Here I report calculated mean nearest-neighbour distance and band gap for 10 sheets that contain arsenic. All values come from PBEsol calculations carried out in VASP.

```
crystal     mean nearest-neighbour distance (Å)  band gap (eV)
B2AsN                                     1.596            1.1
As4SeS5                                   2.280            1.8
Si3As2P                                   2.322            1.4
Si6As5P                                   2.339            1.4
As4Te3Se3                                 2.480            1.0
VAsBr                                     2.489            0.0
Sb2As2SeS5                                2.511            0.3
RhIr3As4I4                                2.531            0.0
NbAsBr                                    2.592            0.0
TaAsBr                                    2.594            0.0
```

I observe a tendency for the band gap to decrease as the mean nearest-neighbour distance increases, with some exceptions. An exception is found for Si3As2P and B2AsN: the mean nearest-neighbour distance of Si3As2P is larger (2.322 Å against 1.596 Å), yet its band gap is larger (1.4 eV against 1.1 eV). Among the crystals, 3 contain bromine. Their mean band gap is 0.0 eV, compared with 1.0 eV for the others. As4Te3Se3 and VAsBr have nearly the same mean nearest-neighbour distance (2.480 Å and 2.489 Å) but clearly different band gaps (1.0 eV and 0.0 eV).